# Table of maximum gap near the Fermi level, substitution energy and distance to the site's neighbours for point defects in crystals that contain antimony

Using VASP with r2SCAN+D3(BJ), we computed maximum gap near the Fermi level, substitution energy and distance to the site's neighbours for 8 point defects in crystals that contain antimony. The values follow.

| crystal | crystal structure | defect | max. gap near the Fermi level (eV) | substitution energy (eV) | mean distance to neighbours (Å) |
|---|---|---|---|---|---|
| Sb2Te2Se | R-3m | Bi-doped, cell of 35 atoms | 0.2 | −0.351 | 3.046 |
| Sb2Se3 | Pnma | Cl-doped, cell of 40 atoms | 0.8 | −0.212 | 2.907 |
| BiSbTe2S | R3m | Cd-doped, cell of 35 atoms | 0.6 | −0.133 | 2.908 |
| SbBr3 | R-3 | Cd-doped, cell of 32 atoms | 2.6 | −0.095 | 2.780 |
| Sb2AsS2 | C2/m | Bi-doped, cell of 30 atoms | 0.3 | 0.267 | 2.859 |
| Sb2Te3 | R-3m | Bi-doped, cell of 35 atoms | 0.2 | 0.505 | 3.034 |
| SbI3 | R-3 | As-doped, cell of 32 atoms | 2.2 | 0.764 | 2.883 |
| Sb2S3 | C2/m | Bi-doped, cell of 30 atoms | 0.8 | 1.562 | 2.986 |

Crystals whose distance to the site's neighbours is larger tend to have a smaller maximum gap near the Fermi level. Compared with Bi-doped Sb2AsS2, Bi-doped Sb2S3 has a larger distance to the site's neighbours (2.986 Å, 2.859 Å) and still a larger maximum gap near the Fermi level (0.8 eV, 0.3 eV). Mean maximum gap near the Fermi level: 0.3 eV for the 3 crystals that contain tellurium, 1.3 eV for the others. Defect energies are for neutral defects, with atoms exchanged with the pure elements.